Results for work function and density of states near the Fermi level of films with (101) faces

For 6 films with (101) faces, the work function and density of states near the Fermi level were calculated with LDA in GPAW, and the results are collected in the following table. Prior to these calculations, the structures had been relaxed with PBE.

```
crystal        crystal structure                    film  work function (eV)  DOS within 0.2 eV of the Fermi level (states/eV per atom)
ZnIn2(101)                I4/mcm                  10.8 Å               4.218                                                       0.51
LaMn2Ge2(101)             I4/mmm                  11.4 Å               4.696                                                       0.82
Al2Cu(101)                I4/mcm                   9.5 Å               4.708                                                       0.40
TiH2(101)                      –   8 Å, H at the surface               4.438                                                       0.58
Ti3H4F2(101)                   –   8 Å, F at the surface               4.419                                                       0.57
Ti3H4Cl2(101)                  –  8 Å, Cl at the surface               4.132                                                       0.43
```

For these crystals, knowledge of the density of states near the Fermi level gives no clear indication of the work function. At one end of the range lies LaMn2Ge2(101), with a density of states near the Fermi level of 0.82 states/eV per atom, and at the other end lies Al2Cu(101), with a density of states near the Fermi level of 0.40 states/eV per atom.